Change in volume per atom and distance to the site's neighbours for a set of point defects in crystals that contain hafnium

For 8 point defects in crystals that contain hafnium, the change in volume per atom and distance to the site's neighbours given here were calculated with SevenNet-l3i5, using SevenNet.

| crystal | crystal structure | defect | change in volume (%) | mean distance to neighbours (Å) |
|---|---|---|---|---|
| ZrHfSi2S2 | P4mm | Sn-doped, cell of 24 atoms | 2.7 | 2.875 |
| HfTi3O8 | Cmmm | V-doped, cell of 24 atoms | −0.5 | 1.974 |
| Hf3Si3N8 | R3 | Ga-doped, cell of 28 atoms | −0.2 | 2.024 |
| Hf4TiC5 | R-3m | 20% B | 2.2 | 2.331 |
| HfNi2Si2 | I4/mmm | Pt-doped, cell of 25 atoms | 1.8 | 2.379 |
| HfTiN | Cmmm | Pb-doped, cell of 24 atoms | 3.0 | 2.555 |
| HfTiSi4 | Amm2 | 12.5% Ga | 1.2 | 2.680 |
| Hf2Ti2AlN3 | P6_3/mmc | 16.7% As | 7.2 | 2.798 |

Crystals with a larger distance to the site's neighbours mostly also have a larger change in volume per atom. Not every pair follows the pattern. For HfTiSi4 with 12.5% Ga and Hf4TiC5 with 20% B, the distances to the site's neighbours are 2.680 Å and 2.331 Å, so HfTiSi4 with 12.5% Ga has the larger distance to the site's neighbours, yet the changes in volume per atom are 1.2 % and 2.2 %, and the change in volume per atom of HfTiSi4 with 12.5% Ga is the smaller one.